**The minimum direct gap, volume per atom and density of crystals that contain indium**

The table below lists the minimum direct gap, volume per atom and density of 8 crystals that contain indium, as calculated with r2SCAN+rVV10 in the unnamed plane-wave code. The mean atomic mass was determined from the chemical formula and not from the calculations.

| crystal | minimum direct gap (eV) | volume per atom (Å³) | density (g/cm³) | mean atomic mass (u) |
|---|---|---|---|---|
| InB2PN2 (Amm2) | 0.9 | 13.824 | 3.9 | 32.6 |
| In3As2P (P3m1) | 0.4 | 27.210 | 5.3 | 87.5 |
| In4Se3S3 (P2/m) | 0.7 | 24.310 | 5.4 | 79.2 |
| AlGa4In3Sb8 (Pm) | 0.2 | 30.765 | 5.5 | 101.5 |
| GaInN2 (P3m1) | 0.7 | 13.347 | 6.6 | 53.1 |
| GaInO3 (R-3) | 2.6 | 11.043 | 7.0 | 46.5 |
| AlIn3N4 (R-3m) | 1.4 | 11.441 | 7.8 | 53.4 |
| AlIn6N7 (C2/m) | 1.6 | 11.955 | 8.1 | 58.1 |

No crystal in the table exceeded GaInO3 in minimum direct gap (2.6 eV), and none fell below AlGa4In3Sb8 (0.2 eV). Crystals with a larger volume per atom tended to have a smaller minimum direct gap. One exception was InB2PN2, whose volume per atom of 13.824 Å³ was larger than the 13.347 Å³ of GaInN2, while its minimum direct gap, 0.9 eV, was larger than that of GaInN2, 0.7 eV.